### Crystals of space group I-42d compared by mean nearest-neighbour distance and density

Take 9 crystals of space group I-42d. Their mean nearest-neighbour distance and density, as listed below, were obtained from r2SCAN calculations in the unnamed plane-wave code.

| crystal | mean nearest-neighbour distance (Å) | density (g/cm³) |
|---|---|---|
| Sn3Bi | 3.0728 | 8.04 |
| Sn3Pb | 3.0491 | 8.07 |
| InSn3 | 3.0289 | 7.14 |
| SiSn3 | 2.8389 | 6.47 |
| ZnSiSb2 | 2.6049 | 5.09 |
| ZnSnAs2 | 2.5052 | 5.48 |
| ZnSiAs2 | 2.3868 | 4.71 |
| ZnSiP2 | 2.2827 | 3.41 |
| SiS2 | 2.1380 | 2.28 |

The mean nearest-neighbour distance and the density tend to move together. A larger mean nearest-neighbour distance usually comes with a higher density. There can be exceptions. Not every pair follows this. For Sn3Bi, the mean nearest-neighbour distance is 3.0728 Å, above the 3.0491 Å of Sn3Pb. But the density of Sn3Bi is 8.04 g/cm³, which is lower than the 8.07 g/cm³ of Sn3Pb. Go down a group with one element: ZnSiP2 3.41 g/cm³, ZnSiAs2 4.71 g/cm³, ZnSiSb2 5.09 g/cm³. The density climbs steadily along the way.